## Point defects in crystals that contain tin: distance to the site's neighbours and change in volume per atom

For 10 point defects in crystals that contain tin, the distance to the site's neighbours and change in volume per atom were calculated with PET-OMAD-S in UPET and are given in the table.

| crystal | crystal structure | defect | mean distance to neighbours (Å) | change in volume (%) |
|---|---|---|---|---|
| Nb3Sn | Pm-3n | Mo-doped, cell of 32 atoms | 3.0365 | −0.48 |
| Sn | I4_1/amd | 3.12% Al | 2.9412 | −1.03 |
| Ga4SnSb2Te | I-42m | Hg-doped, cell of 32 atoms | 2.7619 | 0.94 |
| CdCu2SnSe4 | I-42m | Bi-doped, cell of 32 atoms | 2.7587 | 1.21 |
| IrSn2 | fluorite | 6.25% Ge | 2.6707 | −1.18 |
| Si2GeSn | P-4m2 | 12.5% Pb, +2.4% biaxial strain in the (001) plane | 2.6277 | 0.37 |
| Si5Sn7 | P3m1 | 4.76% Al | 2.6089 | −1.37 |
| AgSnSe2 | R-3m | 14.3% Ti | 2.5948 | −0.93 |
| Si2Ge2SnC | P3m1 | P-doped, cell of 24 atoms | 2.2545 | 4.32 |
| Si4GeSn2C5 | Cm | B-doped, cell of 36 atoms | 1.7218 | −2.10 |

Of all entries, P-doped Si2Ge2SnC has the largest change in volume per atom, at 4.32 %, and B-doped Si4GeSn2C5 the smallest, at −2.10 %. Here distance to the site's neighbours and change in volume per atom vary without a clear connection.